# Data for point defects in crystals that contain silicon: substitution energy and maximum gap near the Fermi level

I used the unnamed code with r2SCAN+D4 to calculate the substitution energy and maximum gap near the Fermi level of 7 point defects in crystals that contain silicon. The table collects the results.

| crystal | crystal structure | defect | substitution energy (eV) | max. gap near the Fermi level (eV) |
|---|---|---|---|---|
| Mg2SiO4 | P-3m1 | N-doped, cell of 42 atoms | 6.1 | 4.64 |
| ZnSiN2 | Pna2_1 | Ag-doped, cell of 32 atoms | 3.8 | 2.75 |
| SiC | R3m | O-doped, cell of 70 atoms | 0.6 | 2.14 |
| SiS2 | I-42d | Bi-doped, cell of 48 atoms | 2.9 | 1.73 |
| InCuSiSe4 | I-4 | Ga-doped, cell of 35 atoms | 0.2 | 1.49 |
| CdCuAgSiTe4 | I-4 | Au-doped, cell of 40 atoms | 1.1 | 0.59 |
| Ca3SiO | Imma | P-doped, cell of 30 atoms | 6.3 | 0.50 |

Of the crystals listed, P-doped Ca3SiO has the highest substitution energy (6.3 eV) and Ga-doped InCuSiSe4 the lowest substitution energy (0.2 eV). I see no clear relation between the maximum gap near the Fermi level and the substitution energy in this table.

The defects carry no charge, and each energy assumes that atoms are exchanged with the pure elements.